For 8 films with (010) faces, the mean nearest-neighbour distance, surface energy, band gap and electron affinity below were computed with HSE06 using the unnamed code.

\begin{tabular}{lrrrrrr}
\hline
crystal & crystal structure & film & mean nearest-neighbour distance (Å) & surface energy (J/m²) & band gap (eV) & electron affinity (eV) \\
\hline
Mg2CdSe3(010) & Cc & 12.7 Å & 2.5530 & 0.41 & 3.077 & 3.66 \\
Mg2CdSeS2(010) & Cmc2\_1 & 7.1 Å & 2.4166 & 0.46 & 3.500 & 3.34 \\
YS2(010) & C2/m & 6.4 Å & 2.4728 & 0.75 & 2.548 & 2.65 \\
Ba2SrS3(010) & Immm & 9.3 Å & 3.0747 & 0.34 & 3.216 & 1.68 \\
Pb7Se2S5(010) & C2/m & 8.5 Å & 2.7416 & 0.36 & 1.079 & 3.64 \\
Sr2MgSb2(010) & Cmc2\_1 & 8.8 Å & 3.0108 & 0.61 & 1.359 & 2.05 \\
CaO2(010) & C2/c & 8.9 Å & 1.7464 & 1.40 & 3.166 & 1.13 \\
HfO2(010) & Pnma & 6.6 Å & 2.0836 & 0.70 & 6.560 & 2.41 \\
\hline
\end{tabular}

In most pairs of crystals, the one with the larger mean nearest-neighbour distance has the lower surface energy. Sr2MgSb2(010) goes against this: its mean nearest-neighbour distance is larger than that of Mg2CdSe3(010) (3.0108 Å against 2.5530 Å), yet its surface energy is higher (0.61 J/m² against 0.41 J/m²). The 3 crystals that contain selenium average 0.41 J/m² in surface energy, the others 0.76 J/m².